Here we collect calculated values of the mean nearest-neighbour distance, lattice parameter c and density for 13 crystals of space group Amm2. Every value comes from Stillinger-Weber calculations run in LAMMPS.

```
crystal      mean nearest-neighbour distance (Å)   c (Å)  density (g/cm³)
ZnCd3Te4                                   2.725  12.771             5.83
ZnHg3Te4                                   2.721  12.766             7.57
Zn3CdTe4                                   2.659  12.380             5.73
CdHg3SeS3                                  2.542  11.817             7.17
ZnCd3Se4                                   2.540  11.906             5.65
Cd4SeS3                                    2.537  11.782             5.08
Zn3CdTe2SeS                                2.497  11.973             5.37
Zn3CdTe2S2                                 2.477  11.892             5.16
Zn3CdSe4                                   2.471  11.505             5.42
ZnHg3S4                                    2.444  11.518             6.95
Zn2Cd2SeS3                                 2.426  11.304             4.79
Zn3HgSe2S2                                 2.414  11.386             5.66
Zn4TeS3                                    2.400  11.208             4.53
```

The mean nearest-neighbour distance and the lattice parameter c tend to rise together: a larger mean nearest-neighbour distance mostly goes with a larger lattice parameter c. Compare CdHg3SeS3 with Zn3CdTe2SeS. The mean nearest-neighbour distance is 2.542 Å for CdHg3SeS3 and 2.497 Å for Zn3CdTe2SeS, so CdHg3SeS3 has the larger mean nearest-neighbour distance, but its lattice parameter c is smaller: 11.817 Å against 11.973 Å.